## Crystals that contain silver, volume per atom and Debye temperature

Here you find 18 crystals that contain silver, each with its volume per atom and Debye temperature. These numbers come from PBEsol calculations run in the unnamed plane-wave code.

| crystal | volume per atom (Å³) | elastic Debye temperature (K) |
|---|---|---|
| MgAg (CsCl type) | 17.72 | 288 |
| Cu3AgGe4P4S4 (R3m) | 19.11 | 339 |
| Ti3Co4Ag (R-3m) | 12.61 | 350 |
| AlGa2Ag3Se6 (C2) | 24.21 | 210 |
| NiCu2Ag (P4mm) | 12.40 | 314 |
| Cs2CuAgO2 (C2/m) | 27.23 | 124 |
| KAg2Cl3 (Immm) | 23.01 | 147 |
| Zn2AlAgSe3S (Cm) | 22.33 | 264 |
| AgIrWMo (Pmm2) | 15.08 | 380 |
| Zr2Ti2CuAg (P4mm) | 17.66 | 320 |
| Cs2AgAuO2 (Fmmm) | 26.18 | 137 |
| Tl2CuAgTe4 (I-4) | 32.33 | 150 |
| ZnAgPt2 (Pmmm) | 14.91 | 242 |
| Cu5Ag3 (I4/mmm) | 13.43 | 308 |
| Na3LiAgBr2Cl3 (Imm2) | 21.92 | 236 |
| AgPdSn (I4/mmm) | 18.19 | 231 |
| LuV4AgO12 (P-1) | 14.63 | 311 |
| YAg2B2C (I4/mmm) | 13.35 | 390 |

YAg2B2C has the highest Debye temperature of all entries (390 K), while Cs2CuAgO2 has the lowest (124 K). Crystals with a larger volume per atom mostly have a lower Debye temperature.

An exception: Cu3AgGe4P4S4 has a volume per atom of 19.11 Å³ and ZnAgPt2 one of 14.91 Å³, so the volume per atom of Cu3AgGe4P4S4 is larger. Even so, the Debye temperature of Cu3AgGe4P4S4 (339 K) is higher than that of ZnAgPt2 (242 K). Likewise, AgIrWMo does not follow the tendency when set beside NiCu2Ag. Its volume per atom (15.08 Å³) is larger than that of NiCu2Ag (12.40 Å³), while its Debye temperature (380 K) is higher than that of NiCu2Ag (314 K). Averaged over the 3 crystals that contain oxygen, the Debye temperature is 191 K. For the remaining crystals the mean is 278 K.